# Calculated mean nearest-neighbour distance and basal-plane lattice thermal conductivity at 300 K of crystals that contain nitrogen

Here we compare 15 crystals that contain nitrogen in terms of their mean nearest-neighbour distance and basal-plane lattice thermal conductivity at 300 K. The values were computed with PET-OMat-S+D3(BJ), using UPET. The mean atomic mass is included for reference. It comes from the formula, not from the calculations.

```
crystal           mean atomic mass (u)  mean nearest-neighbour distance (Å)  basal-plane lattice thermal conductivity at 300 K (W/(m K))
Al2GaN3 (I-4m2)                     28                               1.9022                                                       141.45
AlN (NiAs type)                     20                               2.0327                                                        39.76
ScGaN2 (P3m1)                       36                               1.9911                                                        52.97
AlN (wurtzite)                      20                               1.8881                                                       329.26
AlBN2 (P-4m2)                       16                               1.6926                                                       113.56
InAlN2 (R3m)                        42                               1.9527                                                        95.31
Sr2IN (R-3m)                        79                               2.8409                                                         3.72
Ga7InN8 (P3m1)                      45                               1.9637                                                        87.83
ZnSiN2 (R-3m)                       30                               1.9864                                                        15.74
YScN2 (P-4m2)                       40                               2.1579                                                        49.61
Al2InN3 (I-4m2)                     35                               1.9461                                                       109.46
GaIn3N4 (P6_3mc)                    59                               2.0352                                                        51.32
InN (wurtzite)                      64                               2.1691                                                       107.10
MoN2 (P6_3/mmc)                     41                               1.6148                                                       167.99
YGaN2 (P-4m2)                       47                               2.0734                                                        28.76
```

The basal-plane lattice thermal conductivity at 300 K spans a range from 3.72 W/(m K) for Sr2IN to 329.26 W/(m K) for AlN (wurtzite). There is a general tendency for the mean nearest-neighbour distance to be smaller where the basal-plane lattice thermal conductivity at 300 K is higher. A counterexample is provided by InN and ZnSiN2. With a basal-plane lattice thermal conductivity at 300 K of 107.10 W/(m K), InN lies above ZnSiN2 at 15.74 W/(m K), but its mean nearest-neighbour distance, at 2.1691 Å, is larger than the 1.9864 Å found for ZnSiN2. For the 6 crystals that contain aluminium, the basal-plane lattice thermal conductivity at 300 K averages 138.13 W/(m K). The other crystals in the table average 62.78 W/(m K).